### Calculated density of states near the Fermi level, volume per atom and density for crystals that contain tantalum

Listed below are 6 crystals that contain tantalum with their density of states near the Fermi level, volume per atom and density, all calculated in VASP with PBE.

| crystal | DOS within 0.2 eV of the Fermi level (states/eV per atom) | volume per atom (Å³) | density (g/cm³) |
|---|---|---|---|
| Ta2NbC3 (Immm) | 0.32 | 11.2 | 12.082 |
| TiTaO4 (Cmmm) | 0.53 | 11.5 | 7.072 |
| ZrTa4C5 (R-3m) | 0.28 | 11.5 | 12.585 |
| TaNbPtRu5 (Pmm2) | 0.96 | 14.9 | 13.575 |
| TaV (Cmmm) | 1.72 | 16.1 | 11.979 |
| TaAlW4Mo2 (P4/mmm) | 0.77 | 16.2 | 14.587 |

As a rule, the volume per atom is larger where the density of states near the Fermi level is higher, with some exceptions. Ta2NbC3 runs against this: its density of states near the Fermi level is higher than that of ZrTa4C5 (0.32 states/eV per atom against 0.28 states/eV per atom), yet its volume per atom is smaller (11.2 Å³ against 11.5 Å³). Of the crystals listed, TaAlW4Mo2 has the largest volume per atom, at 16.2 Å³, and Ta2NbC3 the smallest, at 11.2 Å³.